# Crystals of three elements: computed band gaps

We look at 8 crystals of three elements in this table. The band gaps were calculated with HSE06@PBE, using GPAW. We did not relax the structures with the same method. That step was done with r2SCAN. The column for mean atomic mass needs no calculation. The formula gives it directly.

```
crystal,structure,mean atomic mass (u),band gap (eV)
ZrSiO4,P2,30.55,6.7
AlBN2,Pca2_1,16.45,6.0
Sr2ZrO4,I4/mmm,47.21,5.1
Na3LiI4,Pm-3m,72.94,4.6
Na3SbO4,I-43m,31.84,4.0
Cd2HgF6,P-3m1,59.93,3.9
TaNO,C2/m,70.32,3.6
NbRuSb,half-Heusler,105.25,1.1
```

ZrSiO4 has the largest band gap in the table, at 6.7 eV. NbRuSb has the smallest band gap, at 1.1 eV. Crystals with a higher mean atomic mass tend to have a smaller band gap. Compare Na3LiI4 with Cd2HgF6. The mean atomic mass is 72.94 u for Na3LiI4 and 59.93 u for Cd2HgF6. By the tendency, you would expect the opposite of what we find: the band gap of Na3LiI4 is larger, 4.6 eV against 3.9 eV.